**Computed elastic constant C33, transverse speed of sound and bulk modulus for a set of crystals that contain germanium**

The table lists the elastic constant C33, transverse speed of sound and bulk modulus of 17 crystals that contain germanium, calculated with MACE-MPA-0 in MACE.

```
crystal	C33 (GPa)	transverse speed of sound (km/s)	bulk modulus (GPa)
Ge4TeS3 (R3m)	13.8	1.39	16.4
Ge3Sb4 (P31c)	48.6	1.11	28.8
LaMg2Ge2 (P-3m1)	68.3	2.43	44.6
GeSnS2 (R-3m)	91.4	2.34	65.1
SiGePbC (P3m1)	134.6	1.75	65.7
Si7Ge3 (R3m)	165.4	3.80	82.5
Hf2Ge3SnO9 (P3m1)	124.1	2.59	108.0
Si2GeC (I-42d)	140.6	3.16	114.7
ZrNiGe2 (P4/nmm)	127.2	3.09	116.6
Ge2SnC3 (P3m1)	276.1	3.39	137.3
CdGeN2 (I-42d)	171.3	3.11	145.0
CdRe3Ge2 (P6/mmm)	242.9	2.12	151.2
Cd2SiGeO6 (R3)	231.7	2.96	152.0
BaSrGe2O6 (P4/mmm)	249.8	4.11	158.3
ZrHfGe2O8 (P-4m2)	244.7	3.14	166.5
Pd3Ru3Si2Ge (P-6)	181.5	2.52	185.8
ScRe6Ge6 (P6/mmm)	397.7	2.04	210.2
```

The table shows a broad positive relation between elastic constant C33 and bulk modulus: a higher elastic constant C33 usually accompanies a higher bulk modulus. An exception is Ge2SnC3: its elastic constant C33 is higher than that of Pd3Ru3Si2Ge (276.1 GPa against 181.5 GPa), yet its bulk modulus is lower (137.3 GPa against 185.8 GPa). ScRe6Ge6 has the highest bulk modulus in the table, 210.2 GPa. The lowest is that of Ge4TeS3, 16.4 GPa.